For 10 crystals of space group Fm-3m, the densities of states near the Fermi level were calculated with LAK in VASP, and the results are collected in the following table. The structures used here had previously been relaxed with PBEsol. The mean atomic mass given in the table is not a result of the calculations but follows directly from the formula.

```
crystal    DOS within 0.2 eV of the Fermi level (states/eV per atom)  mean atomic mass (u)
K2AgWBr6                                                         1.2                  84.9
Cu3Sn                                                            0.2                  77.3
Cs2TlWF6                                                         1.6                  76.8
Ni3Sn                                                            0.7                  73.7
ScPb2PS6                                                         0.3                  68.3
Rb2TlWF6                                                         1.6                  67.3
Ba2CuWO6                                                         0.4                  61.8
Ba2ZrNbO6                                                        0.2                  55.5
Sr2TiNbO6                                                        0.2                  41.2
Li3WF6                                                           1.6                  31.9
```

Within this set of crystals, the density of states near the Fermi level shows no evident dependence on the mean atomic mass. A mean density of states near the Fermi level of 1.6 states/eV per atom is obtained for the 3 crystals that contain fluorine, as compared with 0.5 states/eV per atom for the others. The comparison of Cu3Sn with Cs2TlWF6 is instructive. With a mean atomic mass of 77.3 u and 76.8 u, respectively, the two are almost alike in this respect, but their densities of states near the Fermi level of 0.2 states/eV per atom and 1.6 states/eV per atom are clearly distinct.